Here are 6 crystals that contain sulfur with their density, maximum atomic spin moment and mean nearest-neighbour distance. The values come from AM05 calculations run in VASP. The mean atomic mass isn't a calculated result. It follows directly from the formula.

```json
[
  {"crystal": "CoNiS2", "structure": "R-3m", "density (g/cm³)": 5.2, "mean atomic mass (u)": 45.4, "max. spin moment of an atom (μB)": 0.54, "mean nearest-neighbour distance (Å)": 2.122},
  {"crystal": "MnS2", "structure": "Pnnm", "density (g/cm³)": 4.9, "mean atomic mass (u)": 39.7, "max. spin moment of an atom (μB)": 1.09, "mean nearest-neighbour distance (Å)": 2.205},
  {"crystal": "LiMn2S4", "structure": "spinel", "density (g/cm³)": 3.5, "mean atomic mass (u)": 35.0, "max. spin moment of an atom (μB)": 2.47, "mean nearest-neighbour distance (Å)": 2.315},
  {"crystal": "In2NiS4", "structure": "spinel", "density (g/cm³)": 4.9, "mean atomic mass (u)": 59.5, "max. spin moment of an atom (μB)": 0.80, "mean nearest-neighbour distance (Å)": 2.333},
  {"crystal": "Al2NiS4", "structure": "C2/m", "density (g/cm³)": 3.6, "mean atomic mass (u)": 34.4, "max. spin moment of an atom (μB)": 0.95, "mean nearest-neighbour distance (Å)": 2.351},
  {"crystal": "NaVS2", "structure": "P-3m1", "density (g/cm³)": 3.2, "mean atomic mass (u)": 34.5, "max. spin moment of an atom (μB)": 1.81, "mean nearest-neighbour distance (Å)": 2.529}
]
```

The maximum atomic spin moment ranges from 0.54 μB for CoNiS2 up to 2.47 μB for LiMn2S4. Crystals with a higher density mostly have a smaller maximum atomic spin moment, though not in every case.

MnS2 and Al2NiS4 go against it. The density of MnS2 is higher than that of Al2NiS4 (4.9 g/cm³ and 3.6 g/cm³), but the maximum atomic spin moment of MnS2 is larger: 1.09 μB compared with 0.95 μB. Averaged over the 3 crystals that contain nickel, the maximum atomic spin moment is 0.76 μB, compared with 1.79 μB for the others.